# Calculated maximum shift of a host atom and defect formation energy of point defects in crystals that contain cadmium

Below are 15 point defects in crystals that contain cadmium. For each one, UPET 0.3.1 calculations at the PET-OMAD-S level give the maximum shift of a host atom and defect formation energy shown.

```
crystal      crystal structure                                             defect  max. shift of a host atom (Å)  defect formation energy (eV)
Zn3CdSeS3                   Cm   Zn-on-S antisite (site 4 of 6), cell of 32 atoms                            0.8                         4.165
Cd3TeSeS                  P3m1                  Ar interstitial, cell of 25 atoms                            0.2                         2.266
SrCd2Sb2                 P-3m1                Cd-on-Sb antisite, cell of 30 atoms                            0.2                         1.843
MgCd3S4                   Amm2                  Mg interstitial, cell of 33 atoms                            1.3                         1.476
Mg3CdCu8                 P-4m2         Cu vacancy (site 1 of 2), cell of 23 atoms                            0.0                         1.085
CdRh2Sn                Heusler                       Cd vacancy, cell of 31 atoms                            0.1                         0.890
MgZnCdO3                    Cm                   H interstitial, cell of 37 atoms                            0.3                         0.476
Zn3CdHg3Te7                R3m  Hg-on-Zn antisite (site 1 of 3), cell of 42 atoms                            0.2                         0.455
Cd3Te2Se                    Pm  Te-on-Se antisite (site 2 of 2), cell of 24 atoms                            0.1                         0.371
MgZn2Cd2S5                 R3m  Cd-on-Zn antisite (site 1 of 2), cell of 30 atoms                            0.2                         0.269
CdPbSeS                    R3m                 Se-on-S antisite, cell of 28 atoms                            0.1                         0.090
Na5Cd2As3               I4/mmm                  Na interstitial, cell of 31 atoms                            0.2                         0.052
ZnCdHgTe3                 Imm2                Zn-on-Cd antisite, cell of 30 atoms                            0.2                        −0.023
In2CdSnO4                 Pmm2                Sn-on-Cd antisite, cell of 32 atoms                            0.3                        −0.033
SrCd                 CsCl type                   N interstitial, cell of 33 atoms                            0.3                        −0.170
```

This set of crystals shows no clear link between defect formation energy and maximum shift of a host atom.

We treat the defects as neutral and take the pure elements as the source and sink for added or removed atoms.